Collected below are the effective electron mass and band gap of 6 crystals that contain tantalum, obtained from WC calculations carried out with FLEUR. Before these calculations, all structures were relaxed with r2SCAN. As for the mean atomic mass, it follows from the formula alone and is not a product of the calculations.

```
crystal       structure  electron mass (mₑ)  mean atomic mass (u)  band gap (eV)
TaIrSi     half-Heusler                 0.2                133.75           0.75
TaIrGe     half-Heusler                 0.3                148.60           0.90
TaIrSn     half-Heusler                 0.3                163.96           0.93
TaCoSi     half-Heusler                 1.5                 89.32           1.24
Ba2TaAsO6         Fm-3m                 0.6                 62.65           2.30
Ba2TaBiO6           R-3                 0.5                 76.06           2.51
```

- Broadly speaking, effective electron mass and band gap move together: the crystals whose effective electron mass is larger mostly show a larger band gap.
- Counter to this trend, the effective electron mass of TaCoSi (1.5 mₑ) is larger than that of Ba2TaBiO6 (0.5 mₑ), and yet the band gap of TaCoSi (1.24 eV) is smaller than that of Ba2TaBiO6 (2.51 eV).
- The 3 crystals that contain iridium have a mean effective electron mass of 0.3 mₑ, compared with 0.9 mₑ for the rest.